## Films with (010) faces: density of states near the Fermi level and work function

This table brings together 14 films with (010) faces and their density of states near the Fermi level and work function. The numbers come from LDA calculations run in SIESTA 5.4.2. The atomic positions and cell shapes were relaxed in advance, using PBE.

| crystal | crystal structure | film | DOS within 0.2 eV of the Fermi level (states/eV per atom) | work function (eV) |
|---|---|---|---|---|
| Hf3CoPd2Ge3(010) | Amm2 | 11.8 Å | 0.52 | 3.717 |
| TiSi(010) | Pnma | 9.1 Å | 0.59 | 3.921 |
| Ti2SiGe(010) | C2/m | 5.5 Å | 1.03 | 4.067 |
| NbSn2(010) | Fddd | 7.4 Å | 0.72 | 4.157 |
| TaVH(010) | Fdd2 | 4.5 Å | 0.77 | 4.409 |
| TiPdSi2(010) | P2_1/m | 3.5 Å | 0.78 | 4.552 |
| TiTaSi4(010) | P2_1/m | 5.4 Å | 0.51 | 4.585 |
| CoWP(010) | Pnma | 3.8 Å | 1.05 | 4.688 |
| W5Mo(010) | Cmmm | 9.0 Å | 0.73 | 4.777 |
| Pt2SiGe(010) | Pmc2_1 | 12.2 Å | 0.48 | 4.847 |
| Ni2AgAu(010) | C2/m | 4.2 Å | 1.35 | 4.857 |
| HfWO4(010) | Cmmm | 3.5 Å | 0.54 | 4.911 |
| PtSi(010) | – | 7 Å, Pt at the surface | 0.38 | 5.042 |
| NiPtSi2(010) | Pmn2_1 | 5.4 Å | 0.62 | 5.160 |

Of all the crystals in the table, Ni2AgAu(010) has the highest density of states near the Fermi level at 1.35 states/eV per atom, while PtSi(010) has the lowest density of states near the Fermi level at 0.38 states/eV per atom. In this table, the density of states near the Fermi level and the work function show no clear relation to each other. The 3 crystals that contain platinum have a mean density of states near the Fermi level of 0.49 states/eV per atom. The others average 0.78 states/eV per atom.